Listed below are the maximum gap near the Fermi level and maximum atomic spin moment of 10 point defects in crystals that contain nitrogen, as obtained from calculations at the r2SCAN+D3(BJ) level with VASP. The geometries were taken from an earlier relaxation with PBEsol.

```
crystal	crystal structure	defect	max. gap near the Fermi level (eV)	max. spin moment of an atom (μB)
Si5GeN8	Pm	20% Sb	0.59	0.28
MgGeN2	P3m1	Ge-on-Mg antisite, cell of 36 atoms	0.64	0.00
Na3NO3	I4cm	8.33% F	0.83	0.56
LiH2N	I-4	H vacancy (site 1 of 2), cell of 31 atoms	1.89	0.59
Ge2SiN4	Pm	Ge vacancy (site 4 of 4), cell of 27 atoms	1.92	0.73
Si3Ge3N8	Pm	Si vacancy (site 1 of 3), cell of 27 atoms	1.94	0.75
AlN	wurtzite	Al interstitial, cell of 37 atoms	2.01	0.05
Mg3H3N	Pm-3m	N vacancy, cell of 55 atoms	2.45	0.02
Si3N4	P6_3/m	N vacancy (site 2 of 2), cell of 27 atoms	2.46	0.11
Si2GeN4	Pm	Ge vacancy (site 2 of 2), cell of 27 atoms	2.63	0.75
```

Taking separately the 5 crystals that contain silicon, one finds a mean maximum atomic spin moment of 0.52 μB for them and of 0.24 μB for the rest. No clear relation between maximum gap near the Fermi level and maximum atomic spin moment is apparent in this table.